### Computed density, band gap and net spin moment per atom of selected crystals that contain zinc

The table lists the density, band gap and net spin moment per atom of 9 crystals that contain zinc, calculated with PBEsol in VASP 6.6.1. The column of mean atomic mass is derived from the formula of each crystal rather than calculated.

\begin{tabular}{lrrrr}
\hline
crystal & density (g/cm³) & band gap (eV) & net moment per atom (μB) & mean atomic mass (u) \\
\hline
Mn3ZnAl5Cu3 (P4mm) & 6.05 & 0.00 & 0.5 & 46.31 \\
ZnCr4SnC2 (P-6m2) & 7.46 & 0.00 & 0.2 & 52.01 \\
Li4ZnFeO4 (P-3m1) & 4.12 & 0.00 & 0.4 & 21.30 \\
Mg3MnZnCdO6 (Cm) & 4.37 & 0.00 & 0.4 & 33.47 \\
ZnCoO3 (R-3) & 6.14 & 0.00 & 0.2 & 34.46 \\
ZnNi12Ge3 (Im-3m) & 9.36 & 0.00 & 0.1 & 61.72 \\
Mn6ZnGaC2 (P4/mmm) & 7.52 & 0.00 & 1.0 & 48.88 \\
ZnCoTe2 (P4/mmm) & 7.88 & 0.00 & 0.0 & 94.88 \\
ZnCoF4 (Cmmm) & 4.81 & 0.23 & 0.5 & 33.38 \\
\hline
\end{tabular}

The density ranges from 4.12 g/cm³ for Li4ZnFeO4 to 9.36 g/cm³ for ZnNi12Ge3. Crystals with a higher mean atomic mass mostly also have a higher density. One exception is Mn3ZnAl5Cu3. Its mean atomic mass is higher than that of ZnCoO3 (46.31 u against 34.46 u), but its density, 6.05 g/cm³, is lower than that of ZnCoO3, 6.14 g/cm³. The relation used here is that density is the mean atomic mass divided by the volume per atom, times 1.6605 when the mass is in u, the volume in Å³ and the density in g/cm³. The mean density is 4.88 g/cm³ for the 3 crystals that contain oxygen and 7.18 g/cm³ for all other crystals in the table.

Not all of these crystals are necessarily possible to make, and this is not shown by calculations of this kind. Some exist only on paper.